This table holds formation energy, maximum atomic spin moment, volume per atom and density for 10 crystals of space group C2/m. The values come from PBEsol calculations run in VASP. These results do not show that each crystal can be made. Some of them exist only on paper.

\begin{tabular}{lrrrr}
\hline
crystal & formation energy (eV/atom) & max. spin moment of an atom (μB) & volume per atom (Å³) & density (g/cm³) \\
\hline
FeCo & 0.01 & 2.59 & 10.88 & 8.76 \\
Na4Cr2NiPdF14 & -2.36 & 2.76 & 12.72 & 3.72 \\
MnBiSe2I & -0.42 & 4.26 & 26.38 & 6.91 \\
CrAu4 & 0.04 & 3.45 & 16.44 & 16.97 \\
YbEuMg4Bi4 & -0.59 & 6.63 & 29.45 & 7.09 \\
Ta4Co7Ni & -0.26 & 0.20 & 12.22 & 13.54 \\
SrHfFe4Ge4 & -0.31 & 1.89 & 15.83 & 8.18 \\
HfTi2RuO8 & -2.69 & 1.34 & 10.88 & 6.40 \\
Ti3Cr2N5 & -1.40 & 2.07 & 8.95 & 5.89 \\
Zr4Cr3N7 & -1.30 & 2.59 & 10.60 & 6.93 \\
\hline
\end{tabular}

Crystals with a higher formation energy mostly have a higher density as well. FeCo and Ta4Co7Ni go against this. The formation energy is 0.01 eV/atom for FeCo and -0.26 eV/atom for Ta4Co7Ni, while the density is 8.76 g/cm³ for FeCo and 13.54 g/cm³ for Ta4Co7Ni, so FeCo has the lower density despite its higher formation energy. No crystal here exceeds the formation energy of CrAu4, which is 0.04 eV/atom, and none falls below that of HfTi2RuO8, which is -2.69 eV/atom.